Listed here are 11 crystals of space group P321 together with their band gap and mean nearest-neighbour distance, each obtained from a PBE calculation in GPAW.

```
crystal         band gap (eV)  mean nearest-neighbour distance (Å)
SiCO4                    5.60                               1.4875
NaScAg2AsP               0.00                               2.6866
SiGeO4                   3.47                               1.6862
Hg3WPb3Sb2O14            1.84                               2.0115
ZrSiO4                   4.67                               1.7665
TiSiO4                   3.56                               1.7103
Cd3WPb3Sb2O14            2.34                               2.0002
Zn3WPb3Sb2O14            2.40                               1.9759
SnSiO4                   2.23                               1.7607
Mg3WPb3Sb2O14            2.56                               1.9749
Na3Sc3Ag6As4P2           0.00                               2.6948
```

The series Zn3WPb3Sb2O14 2.40 eV, Cd3WPb3Sb2O14 2.34 eV, Hg3WPb3Sb2O14 1.84 eV replaces one element by the next heavier one in its group, and the band gap decreases each time. As a rule, though with some exceptions, the crystals with the larger band gaps have the smaller mean nearest-neighbour distances. ZrSiO4 goes against this trend. Its band gap is larger than that of SiGeO4, 4.67 eV against 3.47 eV. Yet its mean nearest-neighbour distance is larger, 1.7665 Å against 1.6862 Å. Likewise, Zn3WPb3Sb2O14 has a larger band gap than SnSiO4 (2.40 eV and 2.23 eV), and yet the mean nearest-neighbour distance of Zn3WPb3Sb2O14, 1.9759 Å, is larger than that of SnSiO4, 1.7607 Å. Among the 5 crystals that contain silicon, the band gap averages 3.91 eV, while the others average 1.52 eV.